# Crystals that contain oxygen and their density and mean nearest-neighbour distance

Listed below are 12 crystals that contain oxygen together with their density and mean nearest-neighbour distance. These values were obtained from calculations with PET-OMat-S performed in UPET 0.3.1. The column for the mean atomic mass was determined by the formula of each compound, not by the calculations.

```
crystal    structure  mean atomic mass (u)  density (g/cm³)  mean nearest-neighbour distance (Å)
Co2As2O7        C2/m                  34.5              4.7                                1.784
TiO2            C2/c                  26.6              2.6                                1.823
LiTaGeO5        C2/c                  42.6              5.5                                1.845
LuScAl4O8       C2/m                  32.6              4.8                                1.890
Ta2O5           C2/c                  63.1              8.5                                1.910
Ta3SbO10        P4mm                  58.9              5.1                                1.917
LiCoO2        P6_3mc                  24.5              4.9                                1.965
TaRuO4          Pmmm                  57.7              8.4                                1.994
SrTiO3          Imma                  36.7              5.0                                2.105
Pb3O4           Pbam                  97.9              9.1                                2.261
Mg2SO         P4/mmm                  24.2              2.8                                2.391
Rb2O            R-3m                  62.3              3.0                                2.794
```

Ordering the crystals by mean nearest-neighbour distance did not bring their mean atomic mass into any evident pattern.